### Mean nearest-neighbour distance, density and formation energy of crystals that contain copper

Logged here are 18 crystals that contain copper with their mean nearest-neighbour distance, density and formation energy, computed at the rev-vdW-DF2 level using CP2K 2026.2.

<table>
<tr><th>crystal</th><th>structure</th><th>mean nearest-neighbour distance (Å)</th><th>density (g/cm³)</th><th>formation energy (eV/atom)</th></tr>
<tr><td>Cu2AgSn</td><td>P-6m2</td><td>2.56</td><td>7.891</td><td>0.2126</td></tr>
<tr><td>AlCu2Ag</td><td>P-6m2</td><td>2.48</td><td>6.574</td><td>0.1733</td></tr>
<tr><td>Nb2CuRu</td><td>P4/mmm</td><td>2.73</td><td>9.370</td><td>-0.0238</td></tr>
<tr><td>AlCu2Ag</td><td>F-43m</td><td>2.64</td><td>7.677</td><td>-0.0590</td></tr>
<tr><td>Sc2Hf2CuAg3</td><td>I4mm</td><td>2.87</td><td>9.087</td><td>-0.1414</td></tr>
<tr><td>AlCuSb4Te8</td><td>C2/m</td><td>2.94</td><td>6.200</td><td>-0.1533</td></tr>
<tr><td>Al2Cu5Rh</td><td>R-3m</td><td>2.49</td><td>7.710</td><td>-0.2117</td></tr>
<tr><td>Al2Cu</td><td>antifluorite</td><td>2.50</td><td>4.032</td><td>-0.2134</td></tr>
<tr><td>TaCuAg2Te4</td><td>P-42m</td><td>2.66</td><td>6.505</td><td>-0.2298</td></tr>
<tr><td>Al2Cu5Pt</td><td>R-3m</td><td>2.50</td><td>9.072</td><td>-0.2599</td></tr>
<tr><td>ScAl8Cu4</td><td>I4/mmm</td><td>2.62</td><td>4.384</td><td>-0.2717</td></tr>
<tr><td>LuAl8Cu4</td><td>I4/mmm</td><td>2.63</td><td>5.420</td><td>-0.2830</td></tr>
<tr><td>LaAl8Cu4</td><td>I4/mmm</td><td>2.66</td><td>4.875</td><td>-0.3081</td></tr>
<tr><td>Cu2ZnSnSe4</td><td>I-4</td><td>2.47</td><td>5.409</td><td>-0.3485</td></tr>
<tr><td>ZnCu2SnSe2S2</td><td>P1</td><td>2.37</td><td>4.990</td><td>-0.4428</td></tr>
<tr><td>ZnCu2SnSeS3</td><td>P1</td><td>2.35</td><td>4.738</td><td>-0.4907</td></tr>
<tr><td>Cu2ZnSnS4</td><td>I-4</td><td>2.34</td><td>4.458</td><td>-0.5419</td></tr>
<tr><td>CsCu2Cl3</td><td>Cmcm</td><td>2.53</td><td>3.926</td><td>-1.0899</td></tr>
</table>

- Taken across the table, the crystals with the higher formation energy mostly show the higher density too.
- Al2Cu goes against this: its formation energy is higher than that of Cu2ZnSnSe4 (-0.2134 eV/atom against -0.3485 eV/atom), yet its density is lower (4.032 g/cm³ against 5.409 g/cm³).
- AlCu2Ag (P-6m2) and Al2Cu5Pt also break the pattern. Although AlCu2Ag (P-6m2) has a higher formation energy than Al2Cu5Pt (0.1733 eV/atom and -0.2599 eV/atom respectively), its density is lower: 6.574 g/cm³, compared with 9.072 g/cm³.
- Nearly matching formation energy values, -0.2117 eV/atom for Al2Cu5Rh and -0.2134 eV/atom for Al2Cu, sit alongside a clear difference in density, 7.710 g/cm³ against 4.032 g/cm³.
- Averaged over the 3 crystals that contain sulfur, the density is 4.729 g/cm³. For the remainder the average is 6.542 g/cm³.
- The highest density in the table belongs to Nb2CuRu (9.370 g/cm³), and the lowest to CsCu2Cl3 (3.926 g/cm³).